For 9 crystals of space group Pm, the band gaps were calculated with PW91, using SIESTA. The results are collected in the following table. Relaxation of the crystal structures had been carried out earlier, with PBEsol. The column with the mean atomic mass did not come from the calculations but from the formulas.

| crystal | band gap (eV) | mean atomic mass (u) |
|---|---|---|
| Si5GeN8 | 4.0 | 23.22 |
| Al3GaO6 | 3.5 | 24.67 |
| AlGa3O6 | 2.3 | 33.21 |
| Si2Ge3SnN8 | 2.2 | 36.06 |
| Al2GaInSe6 | 0.9 | 71.23 |
| TaVO5 | 0.8 | 44.56 |
| Co8Si3Ge | 0.0 | 52.36 |
| TaVS5 | 0.0 | 56.03 |
| TaVSe5 | 0.0 | 89.54 |

In most cases, a crystal with a higher mean atomic mass than another had a smaller band gap. This did not hold for Al2GaInSe6 and Co8Si3Ge. The mean atomic mass of Al2GaInSe6 was higher (71.23 u against 52.36 u), while its band gap was larger (0.9 eV against 0.0 eV). Splitting the table into the 3 crystals that contain vanadium and the rest gave mean values of the band gap of 0.3 eV and 2.1 eV, respectively.